Worked example: distance to the site's neighbours and change in volume per atom of point defects in crystals that contain germanium

For this exercise we take 7 point defects in crystals that contain germanium and tabulate their distance to the site's neighbours and change in volume per atom. Every value was calculated with PBEsol, using the unnamed plane-wave code.

```
crystal    crystal structure                                                             defect  mean distance to neighbours (Å)  change in volume (%)
MgGeP2                 I-42d                                                             25% Pb                           2.5796                  4.65
Ti4Co7Ge6              Im-3m                                                           7.14% Ru                           2.4320                  1.19
Si2GeSnC2               P3m1                                          P-doped, cell of 36 atoms                           2.3440                  3.16
CoCuGe2               Pmn2_1                                                           12.5% Pd                           2.6447                  1.76
Ge2SnPb                 Pmm2                                                           12.5% In                           2.7733                 -0.50
Ge2SnO6                 C2/c                                          V-doped, cell of 36 atoms                           1.9490                 -1.02
Ge2TeS                    Cm  Cl-doped, −2% biaxial strain in the (100) plane, cell of 36 atoms                           2.8097                  1.23
```

In this table there is no clear relation between the distance to the site's neighbours and the change in volume per atom. No crystal in the table exceeds the change in volume per atom of MgGeP2 with 25% Pb, which is 4.65 %, and none falls below that of V-doped Ge2SnO6, which is -1.02 %. Splitting the table, the mean change in volume per atom is 0.55 % for the 3 crystals that contain tin and 2.21 % for the remaining ones.